How crystals that contain silver compare in volume per atom and formation energy

For 9 crystals that contain silver, we calculated the volume per atom and formation energy. The calculations used SevenNet-0 and were carried out in SevenNet.

| crystal | structure | volume per atom (Å³) | formation energy (eV/atom) |
|---|---|---|---|
| Hf2InAgO6 | I-42m | 12.97 | -2.38 |
| Ag3AsO4 | P-43n | 15.24 | -0.66 |
| LiCuAgS2 | I-4m2 | 16.51 | -0.30 |
| NaAg4P2 | R-3m | 19.36 | -0.02 |
| CsAgF2 | R-3m | 21.11 | -1.74 |
| TlAgTe | Pnma | 29.00 | -0.25 |
| GaAgSbCl | R3m | 29.03 | -0.34 |
| Cs2AgBiCl6 | Fm-3m | 32.90 | -1.44 |
| Rb3K3Ag2O2 | P-4m2 | 33.22 | -0.58 |

For this set of crystals, the formation energy does not track the volume per atom. Rb3K3Ag2O2 has the largest volume per atom in the table. The smallest belongs to Hf2InAgO6.